Each row is one of 20 point defects in crystals that contain aluminium. The columns give the distance to the site's neighbours and change in volume per atom. These were calculated in VASP with r2SCAN.

\begin{tabular}{lrrrr}
\hline
crystal & crystal structure & defect & mean distance to neighbours (Å) & change in volume (\%) \\
\hline
Nb2AlC & R-3m & 14.3\% Ga & 3.05 & -0.12 \\
Al4Ni3Pt & Cmmm & Pb-doped, cell of 32 atoms & 2.84 & 3.25 \\
Al & I4/mmm & 1.56\% Ru & 2.74 & -0.66 \\
Al4GaSb5 & Imm2 & 20\% Te & 2.74 & 1.32 \\
Al5Cu3Ag2 & Cm & 16.7\% Pt & 2.74 & -0.85 \\
LaScAl4 & Pmma & Si-doped, cell of 24 atoms & 2.72 & -0.88 \\
AlGa2In3P6 & Cm & Pb-doped, cell of 36 atoms & 2.71 & 2.61 \\
Al3CuAs2Se2 & P-4m2 & Sn-doped, cell of 32 atoms & 2.69 & 2.20 \\
AlInS3 & R3c & Sn-doped, cell of 30 atoms & 2.68 & 0.67 \\
Al7GaSb4As4 & Cm & 25\% Sn & 2.67 & 0.12 \\
Al5InSb6 & Pm & Se-doped, cell of 24 atoms & 2.63 & -0.99 \\
Al3InSb4 & P-43m & 25\% Ge & 2.54 & -5.15 \\
AlGa2In2P5 & Cm & Mg-doped, cell of 30 atoms & 2.50 & -0.50 \\
Al2GaSb3 & I-4m2 & Si-doped, cell of 30 atoms & 2.45 & -1.71 \\
AlIn2N3 & P3m1 & Hg-doped, cell of 24 atoms & 2.31 & 3.80 \\
AlInB2P4 & Amm2 & Si-doped, cell of 32 atoms & 2.27 & -0.77 \\
Zr2Al4C5 & R-3m & 8.33\% In & 2.24 & 1.95 \\
AlInO3 & R32 & 25\% Sn & 2.22 & 1.58 \\
InAlN2 & P3m1 & 25\% C & 2.13 & 2.00 \\
AlGaO3 & R32 & 12.5\% Zn & 2.05 & 1.32 \\
\hline
\end{tabular}

There is no clear link between the distance to the site's neighbours and the change in volume per atom here. The mean change in volume per atom is -1.28 % for the crystals that contain antimony. There are 5 of them. The mean for all other crystals is 1.04 %.